Listed below are the Poisson's ratio, elastic constant C12 and lattice parameter a of 9 crystals of space group Pm-3m that contain carbon, as obtained from calculations at the PET-MAD-S 1.6 level with UPET 0.3.1.

| crystal | Poisson's ratio | C12 (GPa) | a (Å) |
|---|---|---|---|
| La3ScC | 0.28 | 19 | 5.275 |
| La3TlC | 0.23 | 31 | 5.204 |
| La3PbC | 0.25 | 36 | 5.203 |
| Sc3PbC | 0.20 | 38 | 4.547 |
| Sc3SnC | 0.19 | 38 | 4.521 |
| Y3PbC | 0.21 | 39 | 4.912 |
| Zr4CN3 | 0.21 | 72 | 4.626 |
| Ta3NbC4 | 0.27 | 77 | 4.467 |
| HfTa3C4 | 0.25 | 78 | 4.497 |

On the whole, a larger lattice parameter a is accompanied by a lower elastic constant C12. One departure from the trend concerns Zr4CN3 and Sc3SnC. With 4.626 Å against 4.521 Å, Zr4CN3 has the larger lattice parameter a, but its elastic constant C12 (72 GPa) is higher than that of Sc3SnC (38 GPa). The 3 crystals that contain lanthanum have a mean lattice parameter a of 5.227 Å, compared with 4.595 Å for the remaining ones. Along the series Sc3PbC 4.547 Å, Y3PbC 4.912 Å, La3PbC 5.203 Å, in which one element moves down a group of the periodic table, the lattice parameter a rises at each step.